Calculations with PBE+U in VASP 6.6.1 supply the volume per atom, net spin moment per atom and formation energy of 7 crystals that contain chromium, and these values make up the table below. The column of mean atomic masses is derived from the formulas and not from the calculations.

```
crystal	mean atomic mass (u)	volume per atom (Å³)	net moment per atom (μB)	formation energy (eV/atom)
KVCrO4 (Pmmn)	29.43	14.2	0.00	-2.39
K2Cr2In2O7 (P-3m1)	40.29	24.8	0.00	-1.72
K2Cr4O9 (P4_2/m)	28.68	16.1	0.00	-1.93
Sr4CrIr3O12 (P-1)	58.56	12.5	0.13	-2.18
V2Cr2TlO10 (C2/m)	38.02	13.9	0.20	-1.97
RbKCrF6 (P6_3mc)	32.28	16.8	0.22	-2.97
CrAlCdO4 (Imma)	36.48	11.4	0.43	-2.49
```

The 4 crystals that contain potassium have a mean net spin moment per atom of 0.06 μB, the others one of 0.25 μB. A general tendency may be observed here: the higher the formation energy, the smaller, as a rule, the net spin moment per atom. The tendency does not hold in every case. Compare V2Cr2TlO10 and KVCrO4: the former has the higher formation energy (−1.97 eV/atom against −2.39 eV/atom), but its net spin moment per atom is larger (0.20 μB against 0.00 μB).